**Computed ionisation energy and net spin moment per atom of single layers**

The following table covers 8 single layers and gives their ionisation energy and net spin moment per atom as calculated with PBE in VASP.

| crystal | ionisation energy (eV) | net moment per atom (μB) |
|---|---|---|
| MnCl2 | 6.4 | 1.667 |
| MnPtSe4 | 5.3 | 0.500 |
| VBiBr6 | 5.8 | 0.250 |
| Cr2SiGeSe6 | 5.7 | 0.600 |
| CdCoBr4 | 6.3 | 0.500 |
| NiCl2 | 6.6 | 0.667 |
| GdLuBr6 | 7.5 | 0.875 |
| ScFeCl6 | 7.5 | 0.625 |

- MnCl2 tops the table in net spin moment per atom with 1.667 μB. VBiBr6 sits at the bottom with 0.250 μB.
- The ionisation energy and the net spin moment per atom mostly increase together across the table.
- ScFeCl6 and MnCl2 go the other way. ScFeCl6 has the higher ionisation energy, 7.5 eV against 6.4 eV, and still its net spin moment per atom is smaller, 0.625 μB against 1.667 μB.
- Crystals that contain chlorine, 3 in all, average 0.986 μB in net spin moment per atom, against 0.545 μB for the remainder.